Using LDA in CP2K, change in volume per atom, distance to the site's neighbours and substitution energy were calculated for 14 antimony-doped crystals, and the table gives the results.

```
crystal    crystal structure                                                                defect  change in volume (%)  mean distance to neighbours (Å)  substitution energy (eV)
ZrTeSe                 P-6m2                                            Sb-doped, cell of 24 atoms                   2.8                           2.8348                       1.8
SiGe3Sn2                P3m1                                            Sb-doped, cell of 24 atoms                   2.4                           2.7043                       0.7
Sn2TeSeS2               P3m1    Sb-doped, −2% biaxial strain in the (0001) plane, cell of 24 atoms                   2.0                           2.9410                       0.2
Si5Ge3                  P3m1                                            Sb-doped, cell of 32 atoms                   1.8                           2.5656                       0.9
As4P                      Cm                                            Sb-doped, cell of 30 atoms                   1.8                           2.6546                       0.2
Si4GeSn3               P-43m                                            Sb-doped, cell of 32 atoms                   1.7                           2.6207                       0.9
CdHgSeS                 P3m1                                            Sb-doped, cell of 36 atoms                   0.9                           2.7017                       1.9
TiSn2Se5S               P3m1                                            Sb-doped, cell of 36 atoms                   0.7                           2.9586                       1.4
Bi2Se3                  R-3m                                            Sb-doped, cell of 35 atoms                   0.2                           2.9824                       1.1
Se                    P3_121                                            Sb-doped, cell of 27 atoms                   0.2                           2.6540                       0.0
Si3Sn                   P3m1                                            Sb-doped, cell of 36 atoms                  -0.1                           2.5505                       0.4
TeSe                  P3_221  Sb-doped, +1.6% biaxial strain in the (0001) plane, cell of 24 atoms                  -0.3                           2.9100                       0.1
PbO                   P6_3mc                                            Sb-doped, cell of 32 atoms                  -0.9                           2.0989                       0.8
Sn3TeSe2               P-3m1                                            Sb-doped, cell of 24 atoms                  -0.9                           3.0159                       0.7
```

With 3.0159 Å, Sb-doped Sn3TeSe2 has the largest distance to the site's neighbours in the table, while Sb-doped PbO has the smallest, 2.0989 Å. Comparing the distance to the site's neighbours with the substitution energy row by row gives no clear pattern. The 8 crystals that contain selenium have a mean distance to the site's neighbours of 2.8748 Å, the others one of 2.5324 Å. Neutral defects only: the energies assume that atoms are exchanged with the pure elements.